**Crystals of three elements compared by minimum direct gaps**

Collected here are 12 crystals of three elements together with their minimum direct gaps, as calculated in GPAW 26.7.0 with PBE. The crystal structures had been relaxed beforehand with a different method, PBEsol. The mean atomic mass listed here follows from the formula and is not an outcome of the calculations.

| crystal | minimum direct gap (eV) | mean atomic mass (u) |
|---|---|---|
| Cs3I2Br (C2/m) | 4.086 | 122.07 |
| Cd4Te3Se (P-43m) | 0.616 | 113.93 |
| NaBiS2 (Fdd2) | 0.963 | 74.02 |
| LuTaO4 (P2/c) | 4.380 | 69.99 |
| Mg4Te3Se (P3m1) | 2.057 | 69.87 |
| GePb2O6 (C2) | 0.398 | 64.78 |
| Cd3Se3O10 (P2_1) | 3.234 | 45.88 |
| Fe3RuC4 (R3) | 0.473 | 39.58 |
| Mg3Zn2S5 (Immm) | 1.373 | 36.40 |
| MgZnO2 (I4_1/amd) | 3.195 | 30.42 |
| Sc2AlN3 (P-3m1) | 1.854 | 26.49 |
| Si3CO8 (Cmmm) | 2.113 | 18.69 |

The largest minimum direct gap belongs to LuTaO4 (4.380 eV) and the smallest to GePb2O6 (0.398 eV). Sorting the crystals by minimum direct gap leaves their mean atomic mass without any recognisable pattern.